The following table gives the calculated maximum zone-centre phonon frequency without LO shift, formation energy, mean nearest-neighbour distance and minimum optical phonon frequency of 13 crystals of two elements. The calculations were carried out with MACE-MPA-0 in MACE.

| crystal | structure | max. phonon at Γ, no LO shift (cm⁻¹) | formation energy (eV/atom) | mean nearest-neighbour distance (Å) | min. optical phonon at Γ (cm⁻¹) |
|---|---|---|---|---|---|
| Al5In | P2/m | 249.79 | 0.104 | 2.85 | 60 |
| InAg4 | Ccce | 163.75 | 0.074 | 2.83 | -38 |
| In4Cu | Ccce | 151.61 | 0.012 | 2.77 | 31 |
| Nb3Al5 | Pmmm | 362.29 | -0.322 | 2.76 | 132 |
| TaMo2 | Cmcm | 230.88 | -0.160 | 2.73 | 117 |
| NiMo | Pmma | 201.39 | -0.021 | 2.59 | 51 |
| Cu5Pt | P2/m | 236.71 | -0.072 | 2.57 | 73 |
| Al7Ni3 | Im-3m | 360.09 | -0.445 | 2.45 | 58 |
| Fe3Co5 | Pmm2 | 272.78 | -0.002 | 2.44 | 74 |
| Cu5Ir | R-3m | 243.02 | 0.377 | 2.42 | -86 |
| WP2 | Cmc2_1 | 432.42 | -0.409 | 2.27 | 98 |
| MoB | Cmcm | 674.82 | -0.511 | 2.09 | 173 |
| SnC7 | Cm | 1272.37 | 0.609 | 1.54 | 85 |

A tendency is seen for the maximum zone-centre phonon frequency without LO shift to increase with the minimum optical phonon frequency: crystals with a higher minimum optical phonon frequency mostly show a higher maximum zone-centre phonon frequency without LO shift. The tendency does not hold for TaMo2 and Al7Ni3. Here TaMo2 has the higher minimum optical phonon frequency (117 cm⁻¹, against 58 cm⁻¹ for Al7Ni3), but its maximum zone-centre phonon frequency without LO shift, 230.88 cm⁻¹, is lower than the 360.09 cm⁻¹ found for Al7Ni3. Of the crystals listed, 3 contain copper. Their mean minimum optical phonon frequency is 6 cm⁻¹, against 81 cm⁻¹ for the others. A negative entry in the table of phonon frequencies is to be read as an imaginary frequency. Where one occurs, the structure is not stable in this form.